## Exercise: comparing change in volume per atom and distance to the site's neighbours across point defects in crystals that contain bismuth

Using r2SCAN as implemented in VASP 6.6.1, the change in volume per atom and distance to the site's neighbours were calculated for 11 point defects in crystals that contain bismuth. The results are shown below.

| crystal | crystal structure | defect | change in volume (%) | mean distance to neighbours (Å) |
|---|---|---|---|---|
| Bi5Sb3 | R3m | 10% Sn | -1.963 | 2.955 |
| AlBiO3 | R3c | 25% Hf | -1.938 | 2.132 |
| Bi | R-3m | 12.5% Sb | -1.100 | 3.342 |
| YBi2ClO4 | P4/mmm | 12.5% Cd | -0.536 | 2.279 |
| AgPtBi2 | P-3m1 | Sb-doped, cell of 36 atoms | -0.461 | 2.849 |
| Au2Bi | cubic Laves | Sn-doped, cell of 24 atoms | -0.404 | 3.351 |
| LiBiO3 | R3c | W-doped, cell of 40 atoms | -0.279 | 1.947 |
| Na3BiO4 | P2/c | Zr-doped, cell of 32 atoms | -0.012 | 2.119 |
| LiBi | P4/mmm | 6.25% Zn | 0.042 | 3.226 |
| NaBi2 | cubic Laves | Pb-doped, cell of 24 atoms | 0.068 | 3.281 |
| BiSeO | I4/mmm | As-doped, cell of 30 atoms | 0.173 | 2.321 |

Of the crystals in the table, Sn-doped Au2Bi has the largest distance to the site's neighbours, 3.351 Å, and W-doped LiBiO3 the smallest, 1.947 Å. Comparing the distance to the site's neighbours and the change in volume per atom column, we find no clear trend between them. AlBiO3 with 25% Hf and Zr-doped Na3BiO4 have nearly the same distance to the site's neighbours (2.132 Å and 2.119 Å), but clearly different changes in volume per atom (-1.938 % and -0.012 %).